# Table of volume per atom and lattice parameter c for crystals of space group I4_1md that contain oxygen

The table lists the volume per atom and lattice parameter c of 7 crystals of space group I4_1md that contain oxygen, calculated with r2SCAN+rVV10 in the unnamed plane-wave code. Unlike the calculated properties, the mean atomic mass requires nothing beyond the formula.

| crystal | volume per atom (Å³) | c (Å) | mean atomic mass (u) |
|---|---|---|---|
| SiGeO4 | 8.5 | 5.54 | 27.5 |
| NiAsO4 | 9.2 | 5.69 | 32.9 |
| HfSiO4 | 10.1 | 5.97 | 45.1 |
| IrRuO4 | 10.4 | 6.27 | 59.5 |
| TaCrO4 | 10.8 | 6.01 | 49.5 |
| TiTaO4 | 11.2 | 6.10 | 48.8 |
| HfPbO4 | 13.2 | 6.66 | 74.9 |

- In most of the table, where the mean atomic mass is higher, the lattice parameter c is larger as well.
- Compare TaCrO4 (mean atomic mass 49.5 u, lattice parameter c 6.01 Å) with TiTaO4 (mean atomic mass 48.8 u, lattice parameter c 6.10 Å). The mean atomic mass is higher for TaCrO4, but the lattice parameter c is smaller, contrary to the tendency.
- No crystal in the table exceeds the lattice parameter c of HfPbO4, which is 6.66 Å, and none falls below that of SiGeO4, which is 5.54 Å.